## Calculated values of formation energy, mean nearest-neighbour distance and lattice parameter c across crystals of space group P-42m that contain nitrogen

For 9 crystals of space group P-42m that contain nitrogen, the formation energy, mean nearest-neighbour distance and lattice parameter c were calculated with LDA using CP2K, and the results are collected in the table below.

| crystal | formation energy (eV/atom) | mean nearest-neighbour distance (Å) | c (Å) |
|---|---|---|---|
| In4AsP2N | -0.100 | 2.3459 | 5.66 |
| In4AsPN2 | -0.028 | 2.2964 | 5.45 |
| Ga2InSbN4 | -0.104 | 2.0322 | 4.93 |
| ScGa2InN4 | -0.890 | 1.9958 | 4.78 |
| YAl2GaN4 | -1.365 | 1.9543 | 4.65 |
| Al2GaAsN4 | -0.735 | 1.9281 | 4.56 |
| ScAl2GaN4 | -1.508 | 1.9210 | 4.53 |
| Al2GaInN4 | -1.083 | 1.9301 | 4.52 |
| AlGaB2N4 | -1.135 | 1.6859 | 4.15 |

Crystals with a larger mean nearest-neighbour distance generally have a larger lattice parameter c as well, although the trend is not without exceptions. For Al2GaInN4 and Al2GaAsN4 the pattern is reversed: Al2GaInN4 has the larger mean nearest-neighbour distance (1.9301 Å vs 1.9281 Å) but the smaller lattice parameter c (4.52 Å vs 4.56 Å). The 5 crystals that contain aluminium have a mean lattice parameter c of 4.48 Å, compared with 5.21 Å for the rest.